## Computed distance to the site's neighbours and density of states near the Fermi level for point defects in crystals that contain silver

The table covers 18 point defects in crystals that contain silver. Their distance to the site's neighbours and density of states near the Fermi level were obtained from calculations with r2SCAN in VASP.

| crystal | crystal structure | defect | mean distance to neighbours (Å) | DOS within 0.4 eV of the Fermi level (states/eV per atom) |
|---|---|---|---|---|
| AgPtRu2 | P3m1 | 16.7% Au | 2.842 | 0.7 |
| CaAgGe | P-62m | 16.7% In | 3.156 | 0.4 |
| NiAg2Sn | P4/nmm | 12.5% Cd | 2.924 | 0.4 |
| Ag3Pt | Cu3Au type | Ir-doped, cell of 32 atoms | 2.855 | 0.4 |
| Al5Ag | C2/m | Zn-doped, cell of 36 atoms | 2.825 | 0.3 |
| RbIn6Ag4 | P-6m2 | 25% Hg | 3.015 | 0.3 |
| AlAg | P3m1 | Pb-doped, cell of 32 atoms | 2.981 | 0.3 |
| AgAu3 | Cu3Au type | Pb-doped, cell of 32 atoms | 3.002 | 0.3 |
| SrAg2Si2 | I4/mmm | 10% Cu | 2.502 | 0.3 |
| AgAu | WC type | 5.56% Cd | 2.920 | 0.3 |
| Al4Ag3 | I4/mmm | 6.67% Au | 2.918 | 0.3 |
| Al3Cu4Ag3 | P3m1 | 25% Pt | 2.793 | 0.3 |
| InAg3 | C2/m | 25% Pb | 3.179 | 0.3 |
| InCu2Ag3 | P-6m2 | Au-doped, cell of 24 atoms | 2.918 | 0.3 |
| AlCu2Ag | Pm | 25% Au | 2.746 | 0.3 |
| Ag | P6_3/mmc | 2.78% Pt | 2.883 | 0.3 |
| CuAg5Sn2 | Pm | 25% Pb | 3.016 | 0.3 |
| Li2AgSn | F-43m | Au-doped, cell of 32 atoms | 2.812 | 0.3 |

The largest distance to the site's neighbours belongs to InAg3 with 25% Pb and the smallest distance to the site's neighbours to SrAg2Si2 with 10% Cu. Sorting by distance to the site's neighbours leaves the density of states near the Fermi level without a recognizable pattern. Of the entries, 3 contain indium. Their mean distance to the site's neighbours is 3.037 Å, compared with 2.878 Å for the remainder. With almost equal distances to the site's neighbours, 2.842 Å and 2.855 Å, AgPtRu2 with 16.7% Au and Ir-doped Ag3Pt still differ clearly in density of states near the Fermi level: 0.7 states/eV per atom against 0.4 states/eV per atom.